Crystals of space group R3m: mean nearest-neighbour distance and density

I calculated the mean nearest-neighbour distance and density of 10 crystals of space group R3m with rev-vdW-DF2, using VASP 6.6.1, and the table lists the results. I did not calculate the mean atomic mass: it follows from the formula alone.

```
crystal,mean atomic mass (u),mean nearest-neighbour distance (Å),density (g/cm³)
TiS2,37,2.44,3.29
SnPb4SeS4,115,2.97,7.20
Zn2TeSe,84,2.52,5.39
Ti2Si3Sn2C3,45,2.11,4.87
ZrSi4Ge2C3,38,2.11,4.45
SrSiS3,42,2.59,3.38
BiSb3Se6,105,2.87,6.33
GeS,52,2.56,4.25
Si6Ge2PbC5,42,2.03,4.72
GeSb2Te3S,104,2.90,6.01
```

The highest density in the table belongs to SnPb4SeS4 (7.20 g/cm³), the lowest to TiS2 (3.29 g/cm³). I see a general tendency for the mean atomic mass to be higher in crystals whose density is higher. Compare Si6Ge2PbC5 and GeS. Although the density of Si6Ge2PbC5 (4.72 g/cm³) is higher than that of GeS (4.25 g/cm³), the mean atomic mass of Si6Ge2PbC5 (42 u) is lower than that of GeS (52 u). GeS has heavier atoms than Si6Ge2PbC5 and is still less dense. The reason is the volume per atom, 20.4 Å³ for GeS against 14.6 Å³ for Si6Ge2PbC5. A mean density of 6.31 g/cm³ for the 3 crystals that contain selenium stands against a mean of 4.42 g/cm³ for all others.